We calculated the distance to the site's neighbours, change in volume per atom and density of states near the Fermi level of 18 point defects in crystals that contain tungsten with r2SCAN, using the unnamed code. The results are summarized in the table.

| crystal | crystal structure | defect | mean distance to neighbours (Å) | change in volume (%) | DOS within 0.4 eV of the Fermi level (states/eV per atom) |
|---|---|---|---|---|---|
| WB3 | R-3m | C-doped, cell of 32 atoms | 1.6564 | -0.40 | 0.123 |
| TiW2MoO8 | Cm | 6.25% N | 1.9434 | 2.28 | 0.202 |
| VWN2 | Imm2 | Nb-doped, cell of 32 atoms | 2.1767 | 1.56 | 0.482 |
| Hf3W3C5 | Cm | 20% B | 2.2561 | 2.07 | 0.274 |
| Ta2W2CN3 | P3m1 | O-doped, cell of 32 atoms | 2.2576 | 0.65 | 0.230 |
| WMoN2 | Pmc2_1 | Sb-doped, cell of 32 atoms | 2.3697 | 2.66 | 0.354 |
| W3MoSi8 | Cmmm | Ga-doped, cell of 36 atoms | 2.6410 | 0.45 | 0.136 |
| TaW3Si8 | I4/mmm | Ga-doped, cell of 24 atoms | 2.6547 | 0.79 | 0.237 |
| WSiGe | Pmmn | Re-doped, cell of 24 atoms | 2.6758 | -0.34 | 0.165 |
| WP2 | C2/m | As-doped, cell of 36 atoms | 2.6775 | 0.64 | 0.296 |
| ZrWMo2Si4 | Pmm2 | Sc-doped, cell of 32 atoms | 2.6856 | 0.89 | 0.407 |
| ReW6 | C2/m | 16.7% V | 2.6921 | -2.36 | 0.484 |
| W2B | I4/mcm | Cr-doped, cell of 24 atoms | 2.7191 | -1.34 | 0.525 |
| W | bcc | Ni-doped, cell of 32 atoms | 2.7292 | -0.80 | 0.484 |
| W3Mo2 | Fmmm | 8.33% Nb | 2.7528 | 0.50 | 0.498 |
| NbW2Mo | Pmmm | 12.5% Ta | 2.7671 | 0.03 | 0.434 |
| Ti3WSi3Ge | Pm | 8.33% Al | 2.7910 | 0.39 | 0.525 |
| TiTaW2 | P2/m | 12.5% Bi | 3.0505 | 3.24 | 0.850 |

On the whole, the distance to the site's neighbours and the density of states near the Fermi level rise together: a larger distance to the site's neighbours mostly goes with a higher density of states near the Fermi level. Compare Re-doped WSiGe with Nb-doped VWN2: the distance to the site's neighbours is 2.6758 Å for Re-doped WSiGe and 2.1767 Å for Nb-doped VWN2, so Re-doped WSiGe has the larger distance to the site's neighbours. Its density of states near the Fermi level, however, is lower, 0.165 states/eV per atom against 0.482 states/eV per atom. Ga-doped W3MoSi8 and Hf3W3C5 with 20% B also run against the tendency: Ga-doped W3MoSi8 has the larger distance to the site's neighbours (2.6410 Å against 2.2561 Å), yet its density of states near the Fermi level is lower (0.136 states/eV per atom against 0.274 states/eV per atom). At 0.850 states/eV per atom, the density of states near the Fermi level of TiTaW2 with 12.5% Bi is the highest in the set. At the other end is C-doped WB3, with 0.123 states/eV per atom.